## Density, band gap and volume per atom of crystals that contain calcium

For 13 crystals that contain calcium, the density, band gap and volume per atom were calculated with r2SCAN, using VASP 6.6.1, and the results are collected in the following table. The mean atomic mass given in the table is not a result of the calculations but follows directly from the formula.

| crystal | structure | mean atomic mass (u) | density (g/cm³) | band gap (eV) | volume per atom (Å³) |
|---|---|---|---|---|---|
| NaCaBr3 | cubic perovskite | 60.6 | 2.801 | 3.8 | 35.91 |
| SrCaTe2 | R-3m | 95.7 | 4.539 | 2.0 | 35.02 |
| CaSe | P6_3/mmc | 59.5 | 3.085 | 2.9 | 32.04 |
| Ca2Si | antifluorite | 36.1 | 1.959 | 0.8 | 30.58 |
| Ca3S | Cu3Au type | 38.1 | 2.072 | 0.0 | 30.51 |
| CaPb3 | Cu3Au type | 165.4 | 9.223 | 0.0 | 29.78 |
| CaSn3Se4 | Pm-3m | 89.0 | 5.464 | 0.0 | 27.05 |
| Ca2P | antifluorite | 37.0 | 2.320 | 0.0 | 26.52 |
| CaAl2Cu2 | I4/mmm | 44.2 | 4.024 | 0.0 | 18.25 |
| CaO | zinc blende | 28.0 | 2.603 | 3.7 | 17.89 |
| Ca3MgF8 | Cmmm | 24.7 | 3.273 | 7.4 | 12.54 |
| CaF3 | I4/mmm | 24.3 | 3.584 | 0.0 | 11.24 |
| CaB6 | Pm-3m | 15.0 | 2.462 | 0.1 | 10.11 |

NaCaBr3 stands at the upper end of the range, with a volume per atom of 35.91 Å³, and CaB6 at the lower end, with 10.11 Å³. In general, the mean atomic mass increases with the volume per atom, although the correspondence is not strict. One departure concerns NaCaBr3 and CaPb3. With a volume per atom of 35.91 Å³, NaCaBr3 exceeds CaPb3 (29.78 Å³), while its mean atomic mass, at 60.6 u, is lower than that of CaPb3, at 165.4 u.